**Calculated shear modulus, elastic constant C13 and bulk modulus for crystals of three elements**

The 11 crystals of three elements in this table are compared by shear modulus, elastic constant C13 and bulk modulus. The calculations used MACE-MPA-0 and were run in MACE.

| crystal | shear modulus (GPa) | C13 (GPa) | bulk modulus (GPa) |
|---|---|---|---|
| MgGaCu2 (I-4m2) | 24.4 | 65 | 82.6 |
| Sc3In2N5 (I4/mmm) | 111.8 | 112 | 170.5 |
| Sr3Ga2O6 (I4/mmm) | 52.7 | 57 | 110.9 |
| Co3Ru2Mo (P3m1) | 95.7 | 142 | 235.2 |
| CaSnO3 (R-3) | 55.5 | 69 | 122.1 |
| LaYSb2 (R-3m) | 32.4 | 38 | 53.6 |
| GaFe2Si (P-6m2) | 75.4 | 64 | 137.4 |
| ZrNbO4 (R-3m) | 83.3 | 232 | 259.6 |
| Mn3Fe3Sn2 (P-6m2) | 43.8 | 29 | 73.1 |
| In5SbAs4 (R3m) | 18.7 | 30 | 48.2 |
| MoTeO6 (P4mm) | 89.6 | 43 | 148.9 |

In most of the table, where the elastic constant C13 is higher, the bulk modulus is higher as well. Compare MgGaCu2 (elastic constant C13 65 GPa, bulk modulus 82.6 GPa) with MoTeO6 (elastic constant C13 43 GPa, bulk modulus 148.9 GPa). The elastic constant C13 is higher for MgGaCu2, but the bulk modulus is lower, contrary to the tendency. Of the crystals listed, ZrNbO4 has the highest elastic constant C13, 232 GPa, and Mn3Fe3Sn2 has the lowest, 29 GPa.